### Results for crystals of space group P4mm that contain platinum: degree of spin polarisation near the Fermi level, lattice parameter a, density of states near the Fermi level and maximum atomic spin moment

For 8 crystals of space group P4mm that contain platinum, the degree of spin polarisation near the Fermi level, lattice parameter a, density of states near the Fermi level and maximum atomic spin moment given here were obtained from calculations with r2SCAN, performed in the unnamed plane-wave code.

| crystal | degree of spin polarisation (%) | a (Å) | DOS within 0.2 eV of the Fermi level (states/eV per atom) | max. spin moment of an atom (μB) |
|---|---|---|---|---|
| Mn2Pt3Ir3B2 | 10 | 4.13 | 0.38 | 4.4 |
| Mn2Ni3Pt3 | 26 | 3.80 | 0.51 | 3.9 |
| Mn3Co3Pt2 | 39 | 3.86 | 0.53 | 3.9 |
| MnNi4Pd2Pt | 66 | 3.73 | 0.96 | 3.8 |
| FeNi4Pd2Pt | 68 | 3.72 | 0.94 | 3.3 |
| Fe5Ni2Pd2Pt | 60 | 2.66 | 0.67 | 3.2 |
| Fe5Co2Ni2Pt | 59 | 2.73 | 0.66 | 3.2 |
| CoNi4Pd2Pt | 62 | 3.75 | 0.80 | 2.2 |

Among the crystals in the table, Mn2Pt3Ir3B2 has the largest lattice parameter a, at 4.13 Å, and Fe5Ni2Pd2Pt has the smallest lattice parameter a, at 2.66 Å. Crystals with a larger lattice parameter a generally have a larger maximum atomic spin moment as well, although the relation is not strict. One deviation concerns CoNi4Pd2Pt and FeNi4Pd2Pt. The lattice parameter a is larger for CoNi4Pd2Pt, at 3.75 Å against 3.72 Å, but the maximum atomic spin moment of CoNi4Pd2Pt, 2.2 μB, is smaller than that of FeNi4Pd2Pt, 3.3 μB. The 3 crystals that contain iron have a mean lattice parameter a of 3.04 Å, while the remaining crystals have a mean of 3.85 Å.